Here are 7 crystals of space group R3 that contain oxygen. For each one the table gives the band gap, density and lattice parameter a. These are calculated values, from MS2 runs in VASP 6.6.1.

| crystal | band gap (eV) | density (g/cm³) | a (Å) |
|---|---|---|---|
| LaSc2AlO6 | 4.79 | 5.1 | 5.44 |
| Sc2AlInO6 | 4.16 | 4.9 | 5.27 |
| Sc2AlBiO6 | 2.78 | 6.1 | 5.41 |
| NaLiNb2O6 | 3.35 | 4.5 | 5.36 |
| KLiNb2O6 | 3.02 | 4.3 | 5.59 |
| LiTa2AgO6 | 2.50 | 8.3 | 5.35 |
| Sc2AlGaO6 | 4.76 | 4.5 | 5.11 |

The largest lattice parameter a belongs to KLiNb2O6, with 5.59 Å. The smallest lattice parameter a belongs to Sc2AlGaO6, with 5.11 Å. The lattice parameter a says little about the band gap here. The two do not follow each other in any clear way. Take the averages. The 4 crystals that contain scandium come to 5.31 Å in lattice parameter a, and the rest to 5.43 Å.

Bear in mind that some of these crystals exist only on paper. Calculations of this kind cannot show which ones can be made.